## Crystals of space group P3m1 and their volume per atom and minimum optical phonon frequency

Using the unnamed code at the PBEsol level, we obtain the volume per atom and minimum optical phonon frequency for 10 crystals of space group P3m1. The table below summarizes them.

```
crystal,volume per atom (Å³),min. optical phonon at Γ (cm⁻¹)
AlAuTe2,30.23,23.76
LaZnAuBi2,28.81,48.74
In6As5P,27.73,27.62
Al2GaAs3,22.79,58.39
Ga3AsP2,20.93,61.19
AlGa2P3,20.23,50.70
Si3SnC4,11.65,114.08
V3WSi2C2,11.47,109.00
MgCu3O4,11.28,51.23
Ti2MoCN2,9.63,142.49
```

For the volume per atom, AlAuTe2 marks the upper end of the table at 30.23 Å³, and Ti2MoCN2 marks the lower end at 9.63 Å³. A larger volume per atom tends to go with a lower minimum optical phonon frequency in this table. Al2GaAs3 and AlGa2P3 depart from the trend. With a volume per atom of 22.79 Å³, Al2GaAs3 exceeds AlGa2P3 (20.23 Å³), yet the minimum optical phonon frequency of Al2GaAs3, 58.39 cm⁻¹, is higher than that of AlGa2P3, 50.70 cm⁻¹. For V3WSi2C2 the volume per atom is 11.47 Å³, for MgCu3O4 it is 11.28 Å³, almost the same. The minimum optical phonon frequency, in contrast, differs clearly: 109.00 cm⁻¹ and 51.23 cm⁻¹. Averaged over the 3 crystals that contain carbon, the volume per atom is 10.92 Å³. For the rest of the table it is 23.14 Å³.

These calculations leave open whether each of the crystals can actually be made, and some are known only on paper.